Films that contain sulfur compared by surface energy, mean nearest-neighbour distance, electron affinity and minimum direct gap

The surface energy, mean nearest-neighbour distance, electron affinity and minimum direct gap of 9 films that contain sulfur were calculated with PBEsol, using VASP, and are collected in the table.

```
crystal         crystal structure    film  surface energy (J/m²)  mean nearest-neighbour distance (Å)  electron affinity (eV)  minimum direct gap (eV)
HgS(110)              zinc blende   6.2 Å                   0.27                               2.4902                     4.7                      0.9
TlS(101)                   I4/mcm   7.7 Å                   0.42                               2.5588                     3.9                      1.1
CdHgS2(11-20)                 R3m   8.3 Å                   0.32                               2.4742                     4.6                      1.1
Cd3Se2S(010)               Cmc2_1  11.0 Å                   0.33                               2.5295                     4.5                      1.2
HfSnS4(100)                  P2_1   6.2 Å                   0.26                               2.3904                     5.1                      1.5
BaSnS2(010)                P2_1/c  18.0 Å                   0.24                               2.6875                     2.1                      1.8
Pb3SeS2(11-20)              P-3m1   4.2 Å                   0.27                               2.7144                     3.1                      1.8
Y2SO2(11-20)                P-3m1   3.8 Å                   1.16                               2.2148                     2.3                      2.7
MgS(10-10)               wurtzite  10.5 Å                   0.59                               2.3869                     3.2                      3.2
```

The largest minimum direct gap belongs to MgS(10-10) (3.2 eV) and the smallest to HgS(110) (0.9 eV). The electron affinity tends to fall as the minimum direct gap rises. The tendency does not hold for HfSnS4(100) and TlS(101). Although HfSnS4(100) has the larger minimum direct gap of the two (1.5 eV, 1.1 eV), its electron affinity of 5.1 eV is larger than the 3.9 eV of TlS(101). The tendency also fails for MgS(10-10) and BaSnS2(010). Although MgS(10-10) has the larger minimum direct gap of the two (3.2 eV, against 1.8 eV for BaSnS2(010)), its electron affinity is larger: 3.2 eV as opposed to 2.1 eV.